# Crystals of space group R-3m: elastic constant C44, elastic constant C33 and mean nearest-neighbour distance

Below are the calculated elastic constant C44, elastic constant C33 and mean nearest-neighbour distance of 8 crystals of space group R-3m. The calculations used PET-MAD-S 1.6 as implemented in UPET 0.3.1.

\begin{tabular}{lrrr}
\hline
crystal & C44 (GPa) & C33 (GPa) & mean nearest-neighbour distance (Å) \\
\hline
TaNb6C7 & 171.3 & 327.49 & 2.243 \\
HfTaV4 & 54.8 & 193.26 & 2.662 \\
Zn2AsI & 8.5 & 92.07 & 2.704 \\
Li4InCuSn2 & 7.3 & 110.44 & 2.733 \\
NbMo3 & 91.5 & 264.23 & 2.762 \\
CdPbS2 & 29.1 & 100.64 & 2.806 \\
AlInTe2 & 25.3 & 49.51 & 2.968 \\
MgSn2Bi2 & 24.0 & 52.88 & 3.065 \\
\hline
\end{tabular}

The highest elastic constant C44 in the table belongs to TaNb6C7 (171.3 GPa), the lowest to Li4InCuSn2 (7.3 GPa). In most pairs of crystals, the one with the higher elastic constant C33 also has the higher elastic constant C44. The comparison of Li4InCuSn2 with AlInTe2 runs against the tendency: the elastic constant C33 of Li4InCuSn2 is higher (110.44 GPa against 49.51 GPa), whereas its elastic constant C44 is lower (7.3 GPa against 25.3 GPa).